For 14 films with (001) faces, we calculated the band gap and ionisation energy with PBE0@PBE, using GPAW 26.7.0. The results are collected in the following table. Before these calculations, all structures were relaxed with PBE.

| crystal | crystal structure | film | band gap (eV) | ionisation energy (eV) |
|---|---|---|---|---|
| SnF2(001) | P4_12_12 | 15.0 Å | 4.69 | 6.86 |
| NaLuO2(001) | I4_1/amd | 7.5 Å | 5.11 | 6.16 |
| KF(001) | rock salt | 8.1 Å | 7.75 | 8.18 |
| AlPO4(001) | P2_1 | 9.0 Å | 6.43 | 9.54 |
| SrI2(001) | Pnma | 12.8 Å | 5.05 | 7.91 |
| ZnP2O6(001) | C2/c | 7.1 Å | 4.63 | 8.59 |
| Na3PSe4(001) | P-42_1c | 11.2 Å | 3.21 | 6.49 |
| Mg3Zn2O5(001) | Immm | 15.1 Å | 3.61 | 7.56 |
| SrS(001) | – | 12 Å, Sr at the surface | 4.34 | 5.66 |
| ZrHfO4(001) | P2_1/c | 10.8 Å | 6.08 | 8.12 |
| SiO2(001) | P4_12_12 | 8.8 Å | 6.27 | 9.92 |
| TlCl(001) | rock salt | 16.3 Å | 4.27 | 6.52 |
| SiGeO4(001) | P2_1 | 7.1 Å | 5.37 | 9.91 |
| SrMoO4(001) | I4_1/a | 6.1 Å | 6.39 | 8.70 |

On the whole, a higher ionisation energy tends to come with a larger band gap. An exception: Mg3Zn2O5(001) has an ionisation energy of 7.56 eV and NaLuO2(001) one of 6.16 eV, so the ionisation energy of Mg3Zn2O5(001) is higher. Even so, the band gap of Mg3Zn2O5(001) (3.61 eV) is smaller than that of NaLuO2(001) (5.11 eV). Looking at the band gap column, the values range from 3.21 eV for Na3PSe4(001) up to 7.75 eV for KF(001).